### Calculated lattice parameter a, formation energy and density of crystals of space group Fm-3m that contain oxygen

For 6 crystals of space group Fm-3m that contain oxygen, the table gives the lattice parameter a, formation energy and density obtained from PBE calculations in the unnamed plane-wave code. The mean atomic mass is not a calculated result but follows from the formula.

| crystal | a (Å) | formation energy (eV/atom) | mean atomic mass (u) | density (g/cm³) |
|---|---|---|---|---|
| KZr2BiO6 | 8.33 | -2.4231 | 52.7 | 6.1 |
| SrSn2PbO6 | 8.23 | -1.7356 | 62.8 | 7.5 |
| Ba2SbPO6 | 8.15 | -2.0574 | 52.3 | 6.4 |
| SrTa2PbO6 | 8.15 | -2.4344 | 75.3 | 9.2 |
| NaCa2OsO6 | 8.02 | -1.8101 | 38.9 | 5.0 |
| Ca2TiRuO6 | 7.79 | -2.4072 | 32.5 | 4.6 |

The mean atomic mass and the lattice parameter a tend to rise together: crystals with a higher mean atomic mass mostly show a larger lattice parameter a. Compare SrTa2PbO6 and KZr2BiO6. Although the mean atomic mass of SrTa2PbO6 is higher (75.3 u against 52.7 u), its lattice parameter a (8.15 Å) is smaller than the 8.33 Å of KZr2BiO6. The largest lattice parameter a in the table belongs to KZr2BiO6 (8.33 Å), the smallest to Ca2TiRuO6 (7.79 Å).